SIESTA was used to calculate density, mean nearest-neighbour distance and band gap at the PBE level for 9 crystals that contain fluorine, and the table reports the values obtained.

\begin{tabular}{lrrr}
\hline
crystal & density (g/cm³) & mean nearest-neighbour distance (Å) & band gap (eV) \\
\hline
Ag2F (CdI2 type) & 8.208 & 2.502 & 0.00 \\
SrHgF3 (R3c) & 5.827 & 2.465 & 0.00 \\
MgCdF4 (Cmmm) & 4.336 & 2.064 & 4.09 \\
Li2HfF6 (P-31m) & 4.896 & 2.036 & 7.40 \\
Cu2NF (P-4m2) & 5.503 & 1.964 & 0.00 \\
LiFeF4 (Cmmm) & 3.361 & 1.963 & 0.81 \\
LiF (wurtzite) & 2.033 & 1.903 & 7.39 \\
AlCuF4 (Cmmm) & 3.625 & 1.894 & 0.71 \\
AlF3 (ReO3 type) & 2.867 & 1.825 & 7.24 \\
\hline
\end{tabular}

- Li2HfF6 and LiF have nearly the same band gap (7.40 eV and 7.39 eV) but clearly different densities (4.896 g/cm³ and 2.033 g/cm³).
- Crystals with a larger band gap mostly have a lower density.
- The tendency does not hold for Li2HfF6 compared with LiFeF4. Although the band gap of Li2HfF6 is larger (7.40 eV against 0.81 eV), its density, 4.896 g/cm³, is higher than the 3.361 g/cm³ of LiFeF4.
- For the subset of 3 crystals that contain lithium, the average band gap is 5.20 eV. The complementary subset averages 2.01 eV.